### Calculated defect formation energy and gap between filled and empty levels of point defects in crystals that contain tellurium

This table holds calculated defect formation energy and gap between filled and empty levels for 15 point defects in crystals that contain tellurium. The method is PBE, the program GPAW 26.7.0.

```
crystal	crystal structure	defect	defect formation energy (eV)	gap between filled and empty levels (eV)
Cs2Te3	Cmc2_1	Te vacancy (7-fold site), cell of 29 atoms	-0.695	0.5
WTeO6	R-3	W-on-Te antisite, +1% biaxial strain in the (0001) plane, cell of 32 atoms	-5.322	1.6
GeSn2Te2S	P3m1	Te-on-Sn antisite (3-fold site), cell of 24 atoms	1.522	0.0
Bi2Sb2Te3Se3	–	Sb vacancy (next to 1 Se and 5 Te), sheet, cell of 19 atoms	1.595	0.0
ZnTe	zinc blende	Zn interstitial, cell of 33 atoms	2.923	0.3
TiSn3TeS7	R3m	S vacancy (site 3 of 3), cell of 23 atoms	1.060	0.0
SnSb2Te4	–	Sn vacancy, sheet, cell of 27 atoms	1.347	0.0
SnTe	rock salt	Sn vacancy, cell of 31 atoms	0.471	0.0
MgTe	wurtzite	Mg vacancy, cell of 35 atoms	3.994	0.0
Cd3Te2Se	P6_3mc	Se vacancy, cell of 35 atoms	2.478	0.6
InBi2SbTe3Se3	–	Sb-on-Bi antisite (next to 4 Se and 2 Te), sheet, cell of 20 atoms	0.314	0.7
Zn4TeSe2S	P3m1	Se interstitial, cell of 33 atoms	1.908	0.5
MgZn3Te4	P-43m	Zn-on-Mg antisite, cell of 32 atoms	0.742	1.2
ZnCdTe2	R3m	Te vacancy (next to 3 Cd and 1 Zn), cell of 27 atoms	2.138	1.2
BiSbTe3	–	Te vacancy (next to 3 Bi and 3 Sb), sheet, cell of 19 atoms	1.640	0.3
```

At 3.994 eV, the defect formation energy of the Mg vacancy in MgTe is the highest in the table. At -5.322 eV, that of the W-on-Te antisite in WTeO6 is the lowest. The defect formation energy does not follow the gap between filled and empty levels in any clear way here.

All defects are neutral. Their energies assume that atoms are exchanged with the pure elements.